What the table holds is the band gap, electron affinity and ionisation energy of 7 films with (110) faces, and every value comes from a PBE calculation run in VASP. One thing to keep in mind is that the structures were relaxed beforehand with a different method, r2SCAN.

| crystal | crystal structure | film | band gap (eV) | electron affinity (eV) | ionisation energy (eV) |
|---|---|---|---|---|---|
| TiO2(110) | P4_2/mnm | 16.2 Å | 1.669 | 5.56 | 7.225 |
| InN(110) | zinc blende | 7.1 Å | 0.613 | 4.59 | 5.205 |
| InAs(110) | zinc blende | 6.4 Å | 0.499 | 4.40 | 4.896 |
| CdGeAs2(110) | I-42d | 4.2 Å | 0.965 | 4.33 | 5.294 |
| AlCuS2(110) | I-42d | 7.4 Å | 1.845 | 3.64 | 5.481 |
| ZrSiO4(110) | I4_1/amd | 7.0 Å | 4.146 | 3.58 | 7.731 |
| LiCl(110) | rock salt | 8.9 Å | 5.027 | 1.60 | 6.626 |

Nothing in the table has an electron affinity above that of TiO2(110), 5.56 eV, or below that of LiCl(110), 1.60 eV. Broadly, crystals with a larger band gap have a smaller electron affinity, though not every pair follows this. Take TiO2(110) and InAs(110), though. The band gap of TiO2(110) is larger, 1.669 eV to 0.499 eV, but its electron affinity, at 5.56 eV, is larger than the 4.40 eV of InAs(110).